The table below lists the maximum zone-centre phonon frequency without LO shift, density and formation energy of 8 crystals that contain zinc, calculated with PET-MAD-S 1.6+D3(BJ) in UPET 0.3.1.

```
crystal      structure  max. phonon at Γ, no LO shift (cm⁻¹)  density (g/cm³)  formation energy (eV/atom)
ZnSiPbSe4          I-4                                 414.3             5.13                     -0.5145
ZnPbTe2          P-6m2                                 229.9             5.72                     -0.2637
CaZnAsI           P3m1                                 279.7             4.08                     -0.8933
ZnHgTeSe           R3m                                 180.3             6.92                     -0.4004
Zn3HgTe2Se2       Pmm2                                 216.0             6.30                     -0.5607
ZnCdH2F2          Cmmm                                1479.9             5.26                     -1.0865
ZnPb3SeS3           Pm                                 292.4             5.90                     -0.6237
CaZnSeS           P3m1                                 353.4             3.43                     -1.4333
```

As a rule, a higher density goes with a lower maximum zone-centre phonon frequency without LO shift in this table, with some exceptions. ZnCdH2F2 and CaZnAsI go against this. The density of ZnCdH2F2 is higher (5.26 g/cm³ against 4.08 g/cm³), but its maximum zone-centre phonon frequency without LO shift is higher than that of CaZnAsI (1479.9 cm⁻¹ against 279.7 cm⁻¹). Taking the 3 crystals that contain tellurium on their own, their density averages 6.31 g/cm³, against 4.76 g/cm³ for the rest.